## Crystals of space group R-3m: calculated elastic constant C33 and elastic constant C11

The elastic constant C33 and elastic constant C11 given here for 11 crystals of space group R-3m were obtained by calculation, with PET-OMAD-S as the method and UPET as the code. The mean atomic mass is not a calculated result. It follows directly from the chemical formula.

| crystal | C33 (GPa) | C11 (GPa) | mean atomic mass (u) |
|---|---|---|---|
| Sc2AlInN4 | 409.4 | 385.0 | 36 |
| Ta2SiC | 304.8 | 250.9 | 100 |
| ZrTi4N5 | 416.3 | 452.8 | 35 |
| Ru3W | 542.5 | 459.6 | 122 |
| Ca4Au2PbBi | 48.6 | 70.6 | 121 |
| Pb2HN | 123.3 | 104.7 | 107 |
| Zr2Ti2C3N | 425.1 | 454.2 | 41 |
| Zn2GaIn3O8 | 259.4 | 244.7 | 48 |
| La2PN | 120.4 | 117.4 | 81 |
| CdIr4 | 459.3 | 539.6 | 176 |
| AlB12C2 | 529.3 | 478.3 | 12 |

The highest elastic constant C11 in this set belongs to CdIr4 (539.6 GPa), and the lowest elastic constant C11 belongs to Ca4Au2PbBi (70.6 GPa). Comparing the columns shows that a higher elastic constant C11 mostly accompanies a higher elastic constant C33, even if the pattern has exceptions. The comparison between Ru3W and CdIr4 departs from this pattern, since Ru3W has the higher elastic constant C33, 542.5 GPa against 459.3 GPa, while its elastic constant C11 is lower, 459.6 GPa against 539.6 GPa.